## Gap between filled and empty levels and defect formation energy of carbon interstitials

Below are the gap between filled and empty levels and defect formation energy of 10 carbon interstitials. All values were calculated with PBEsol using GPAW.

\begin{tabular}{lrrrr}
\hline
crystal & crystal structure & defect & gap between filled and empty levels (eV) & defect formation energy (eV) \\
\hline
VAlC2 & P6\_3mc & C interstitial, cell of 33 atoms & 0.000 & 1.322 \\
TiSi4C5 & R3m & C interstitial, cell of 41 atoms & 0.599 & 1.481 \\
TiSiC2 & R3m & C interstitial, cell of 29 atoms & 0.470 & 1.517 \\
SiC5 & P3m1 & C interstitial, +0.75\% biaxial strain in the (0001) plane, cell of 55 atoms & 0.000 & 4.591 \\
TiO2 & P4\_2/mnm & C interstitial, cell of 25 atoms & 0.000 & 4.935 \\
Si4SnC5 & P3m1 & C interstitial, cell of 31 atoms & 0.044 & 5.353 \\
Si5SnC6 & Cm & C interstitial, cell of 25 atoms & 0.000 & 5.585 \\
GeSiC2 & R3m & C interstitial, cell of 29 atoms & 0.000 & 5.777 \\
SiC & P6\_3mc & C interstitial, cell of 33 atoms & 0.213 & 7.206 \\
C & P6\_3/mmc & C interstitial, cell of 49 atoms & 0.606 & 11.687 \\
\hline
\end{tabular}

Across these crystals, the defect formation energy does not follow the gap between filled and empty levels in any obvious direction. The C interstitial in TiSi4C5 and the C interstitial in C have almost the same gap between filled and empty levels (0.599 eV and 0.606 eV), but their defect formation energy differs clearly, 1.481 eV against 11.687 eV. The 3 crystals that contain titanium have a mean gap between filled and empty levels of 0.356 eV, compared with 0.123 eV for the rest.

The defects are neutral, and their energies are for atoms exchanged with the pure elements.